# Ionisation energy, electron affinity and minimum direct gap of films with (100) faces

Here are calculated values for 9 films with (100) faces, covering ionisation energy, electron affinity and minimum direct gap, obtained with HISS using the unnamed code. Before these calculations, all structures had been relaxed with HSE06.

<table>
<tr><th>crystal</th><th>crystal structure</th><th>film</th><th>ionisation energy (eV)</th><th>electron affinity (eV)</th><th>minimum direct gap (eV)</th></tr>
<tr><td>Mg2ZnCdSe4(100)</td><td>I-42m</td><td>14.8 Å</td><td>7.0</td><td>5.148</td><td>1.858</td></tr>
<tr><td>AlAgHg2S4(100)</td><td>I-42m</td><td>8.6 Å</td><td>7.3</td><td>4.399</td><td>3.057</td></tr>
<tr><td>Ag2GeTeS2(100)</td><td>Imm2</td><td>8.3 Å</td><td>6.4</td><td>4.094</td><td>2.283</td></tr>
<tr><td>Cd3Hg2SeS4(100)</td><td>I-4m2</td><td>6.3 Å</td><td>6.2</td><td>4.028</td><td>2.173</td></tr>
<tr><td>TeO2(100)</td><td>P2_12_12_1</td><td>8.6 Å</td><td>7.9</td><td>3.570</td><td>4.340</td></tr>
<tr><td>Pb7Se2S5(100)</td><td>C2/m</td><td>8.2 Å</td><td>5.3</td><td>3.421</td><td>1.937</td></tr>
<tr><td>Sr2MgSb2(100)</td><td>Cmc2_1</td><td>4.7 Å</td><td>4.1</td><td>2.970</td><td>1.107</td></tr>
<tr><td>SrS3(100)</td><td>Aea2</td><td>6.7 Å</td><td>5.7</td><td>2.919</td><td>2.747</td></tr>
<tr><td>Ba2HfSe4(100)</td><td>I4/mmm</td><td>5.1 Å</td><td>5.5</td><td>2.714</td><td>2.896</td></tr>
</table>

As a rough rule in this table, the electron affinity is larger for crystals whose ionisation energy is higher, although not every pair follows it. The trend breaks for TeO2(100) relative to Mg2ZnCdSe4(100), where a higher ionisation energy (7.9 eV rather than 7.0 eV) comes with an electron affinity that is smaller, namely 3.570 eV rather than 5.148 eV. SrS3(100) versus Pb7Se2S5(100) breaks the pattern too. Although SrS3(100) is the one with the higher ionisation energy (5.7 eV, where Pb7Se2S5(100) has 5.3 eV), its electron affinity is smaller, with 2.919 eV for SrS3(100) compared with 3.421 eV for Pb7Se2S5(100).